### Calculated band gap and elastic constant C12 for crystals of space group Fm-3m

Here are calculated band gap and elastic constant C12 for 16 crystals of space group Fm-3m. The calculations were done with PBEsol in VASP 6.6.1. PBEsol usually underestimates band gaps relative to measurement.

```
crystal    band gap (eV)  C12 (GPa)
Cs2CdPbF6            3.6      29.42
MgAg6Cl8             1.0      38.19
Mg2Sc6N              0.0      49.70
TiRh7                0.0     200.12
Ba2ZrNbO6            0.0      91.60
AuPt7                0.0     246.75
Rb2PtCl6             1.8       9.60
Tl2PtCl6             1.5      15.28
NiCu7                0.0     151.53
BaCaNb2O6            0.0      99.94
CuPt7                0.0     231.87
Sr2MgSO6             2.2      99.05
Rb2NaYCl6            5.0       8.86
Rb2KAsF6             4.5      14.72
AgPt7                0.0     228.75
Cs2PtH6              3.8      10.67
```

As a rule, the larger the band gap, the lower the elastic constant C12, although the trend is not strict. One exception is Sr2MgSO6: its band gap is larger than that of MgAg6Cl8 (2.2 eV against 1.0 eV), yet its elastic constant C12 is higher (99.05 GPa against 38.19 GPa). CuPt7 231.87 GPa, AgPt7 228.75 GPa, AuPt7 246.75 GPa: here the elastic constant C12 shows no steady trend down the group.